**Crystals that contain phosphorus: calculated lattice thermal conductivity at 300 K, minimum optical phonon frequency and band gap**

The table lists the lattice thermal conductivity at 300 K, minimum optical phonon frequency and band gap of 6 crystals that contain phosphorus. All values were calculated with PBEsol in the unnamed plane-wave code.

| crystal | structure | lattice thermal conductivity at 300 K (W/(m K)) | min. optical phonon at Γ (cm⁻¹) | band gap (eV) |
|---|---|---|---|---|
| In4SbAs2P | R3m | 10.06 | 29.4 | 0.0 |
| Ga6SbAs3P2 | P3m1 | 17.76 | 34.5 | 0.0 |
| Ga2In2AsP3 | Pmm2 | 25.71 | 54.8 | 0.6 |
| Al2GaInP4 | P-4m2 | 29.38 | 68.9 | 1.5 |
| Al3Ga2P5 | I-4m2 | 35.81 | 77.8 | 1.5 |
| Mg2PN3 | Cmc2_1 | 25.31 | 229.9 | 3.6 |

The table shows a link between the two properties. A higher minimum optical phonon frequency mostly comes with a larger band gap. The band gap averages 0.2 eV over the 3 crystals that contain arsenic. Over the rest it averages 2.2 eV. Not every crystal here has been made. Calculations of this kind cannot tell whether it can be. Some are known only on paper.